**Calculated formation energy and density of states near the Fermi level for crystals of space group Cmcm**

This table covers 12 crystals of space group Cmcm. Listed are formation energy and density of states near the Fermi level, calculated at the PBEsol level with Quantum ESPRESSO.

```
crystal  formation energy (eV/atom)  DOS within 0.2 eV of the Fermi level (states/eV per atom)
V3Mo                        −0.0723                                                      1.304
Nb3Mo                       −0.0605                                                      1.042
Ta3Mo                       −0.0787                                                      1.008
W3Mo                        −0.0076                                                      0.470
CaMoO3                      −2.4225                                                      0.445
ZrPt                        −1.0960                                                      0.438
LiBi2                       −0.2035                                                      0.411
Al2Cu                       −0.0649                                                      0.342
SrNbO3                      −2.8312                                                      0.339
Cu2AuSn                     −0.0479                                                      0.275
ZrSi2                       −0.7622                                                      0.219
PbH4                         0.1504                                                      0.186
```

V3Mo has the highest density of states near the Fermi level, 1.304 states/eV per atom, and PbH4 the lowest, 0.186 states/eV per atom. Knowing density of states near the Fermi level gives no clear indication of formation energy for these crystals. Mean density of states near the Fermi level is 0.854 states/eV per atom for the 5 crystals that contain molybdenum and 0.316 states/eV per atom for the rest.